**Crystals of space group P3m1: calculated effective electron mass and effective hole mass**

The values in the table below are the effective electron mass and effective hole mass of 6 crystals of space group P3m1, calculated with PBE using SIESTA. I should add that the structures used here had already been relaxed with PBEsol. Unlike the other columns, the mean atomic mass was not calculated but simply taken from the formula.

```
crystal    mean atomic mass (u)  electron mass (mₑ)  hole mass (mₑ)
SiSnC2                     42.7                0.38            0.51
MgZnO2                     30.4                0.26            0.98
MgZn2CdS4                  49.5                0.19            0.54
AlGaInN3                   42.3                0.16            0.50
ScAlN2                     25.0                1.02            4.75
MgZn5O6                    37.3                0.20            0.68
```

ScAlN2 comes out with the largest effective hole mass in the table (4.75 mₑ), and AlGaInN3 with the smallest effective hole mass (0.50 mₑ). The mean atomic mass tends to move opposite to the effective hole mass, in the sense that crystals whose effective hole mass is larger mostly have a lower mean atomic mass. Not every pair fits, though. MgZn2CdS4 has an effective hole mass of 0.54 mₑ and AlGaInN3 one of 0.50 mₑ, so MgZn2CdS4 is the one with the larger effective hole mass, and still its mean atomic mass of 49.5 u is higher than the 42.3 u of AlGaInN3.